# Films that contain platinum: electron affinity and ionisation energy

The table below gives the electron affinity and ionisation energy of 11 films that contain platinum, as calculated with PBE in CP2K. Before these calculations, the structures were relaxed with a different method, PBEsol.

```
crystal	crystal structure	film	electron affinity (eV)	ionisation energy (eV)
K4NiPtH4(110)	P4/mmm	8.5 Å	2.15	2.31
Hf2NiPtGe2(11-20)	R3m	8.4 Å	3.91	4.00
Ti2Pt2SiGe(11-20)	R3m	8.3 Å	3.96	4.06
TiPtGe(110)	half-Heusler	10.5 Å	4.11	4.22
HfPtGe2(100)	Pmn2_1	3.8 Å	4.12	4.22
PdPtTe4(001)	P2_1/c	6.6 Å	4.08	4.33
V2Pt2SiPb(110)	–	8 Å, Pb at the surface	4.37	4.42
Pt2TeSe2S(010)	Cm	3.8 Å	4.06	4.64
PtSnTe4(100)	C2/m	5.5 Å	4.74	4.84
PdPtSe2S2(001)	P2_1/c	5.6 Å	4.45	5.17
Pt2GeCO2(010)	Pc	10.8 Å	5.64	6.16
```

Of the crystals in the table, Pt2GeCO2(010) has the largest electron affinity, at 5.64 eV, and K4NiPtH4(110) the smallest, at 2.15 eV. Taken as a whole, the table shows a larger electron affinity for crystals whose ionisation energy is higher. An exception is found in Pt2TeSe2S(010) and HfPtGe2(100). The ionisation energy of Pt2TeSe2S(010) is higher (4.64 eV against 4.22 eV), but its electron affinity, at 4.06 eV, is smaller than that of HfPtGe2(100), at 4.12 eV.